Crystals that contain silicon: band gap and effective electron mass

The following table reports calculated band gap and effective electron mass for 8 crystals that contain silicon. The calculations were made with PBEsol, and CP2K was used throughout. Structural relaxation preceded these calculations and was carried out with r2SCAN. As a rule, PBEsol yields band gaps that are smaller than the measured ones.

| crystal | structure | band gap (eV) | electron mass (mₑ) |
|---|---|---|---|
| SiGeO4 | P2_1 | 4.41 | 0.54 |
| Hf2SiSnO8 | I-4m2 | 3.55 | 0.54 |
| SiGeO4 | P-6m2 | 4.15 | 0.53 |
| Rb4SiO4 | P-1 | 2.58 | 0.41 |
| HfSi2GeO8 | Immm | 2.51 | 0.36 |
| ZrSiSn2O6 | Amm2 | 1.89 | 0.31 |
| Si3Sn3N8 | P-6 | 1.65 | 0.30 |
| SiGeSn2O8 | Cmmm | 1.31 | 0.22 |

As a rule, the effective electron mass and the band gap rise together in this table, although individual crystals may depart from this. Compare Hf2SiSnO8 and SiGeO4 (P-6m2): the effective electron mass is larger for Hf2SiSnO8 (0.54 mₑ against 0.53 mₑ), whereas the band gap of Hf2SiSnO8 is smaller (3.55 eV against 4.15 eV). This does not follow the tendency.